Below are 7 crystals of space group Cmcm with their volume per atom and density of states near the Fermi level. Each value was calculated in VASP with PBE.

```
crystal  volume per atom (Å³)  DOS within 0.2 eV of the Fermi level (states/eV per atom)
GdNi                     20.6                                                       0.80
ScSi                     18.2                                                       0.53
LiFeSi2                  13.3                                                       0.53
Li2Mg                    20.4                                                       0.49
CoSnH3                   11.1                                                       0.48
Al2Ga                    17.1                                                       0.41
V2B3                      8.3                                                       0.40
```

Crystals with a larger volume per atom mostly have a higher density of states near the Fermi level as well. There are exceptions. One exception is Li2Mg. It has a larger volume per atom than LiFeSi2 (20.4 Å³ against 13.3 Å³), but its density of states near the Fermi level is lower (0.49 states/eV per atom against 0.53 states/eV per atom). The volume per atom is largest for GdNi and smallest for V2B3. The values are 20.6 Å³ and 8.3 Å³.